Computed densities of states near the Fermi level across crystals that contain potassium

Below are 7 crystals that contain potassium with their densities of states near the Fermi level, as calculated in SIESTA 5.4.2 with vdW-DF-cx. These calculations start from structures that had already been relaxed with PBE. The mean atomic mass column is taken from the formula rather than from the calculations.

```
crystal             mean atomic mass (u)  DOS within 0.2 eV of the Fermi level (states/eV per atom)
KLaRu2Se6 (P4/mmm)                    85                                                       1.11
KLaRu2S6 (P4/mmm)                     57                                                       1.04
KLaRu2O6 (P4/mmm)                     48                                                       0.73
KLaPt2Sb2 (Pmm2)                     135                                                       0.56
K2IrMoO6 (P4/mmm)                     46                                                       0.44
K2RuMoO6 (P4/mmm)                     37                                                       0.35
K2OsMoO6 (P4/mmm)                     46                                                       0.29
```

There is a rough trend that the density of states near the Fermi level is higher where the mean atomic mass is higher. KLaPt2Sb2 and KLaRu2S6 do not follow this. The mean atomic mass of KLaPt2Sb2 is higher (135 u versus 57 u), but its density of states near the Fermi level of 0.56 states/eV per atom is lower than the 1.04 states/eV per atom of KLaRu2S6. Down the group, the density of states near the Fermi level climbs step by step: KLaRu2O6 0.73 states/eV per atom, KLaRu2S6 1.04 states/eV per atom, KLaRu2Se6 1.11 states/eV per atom.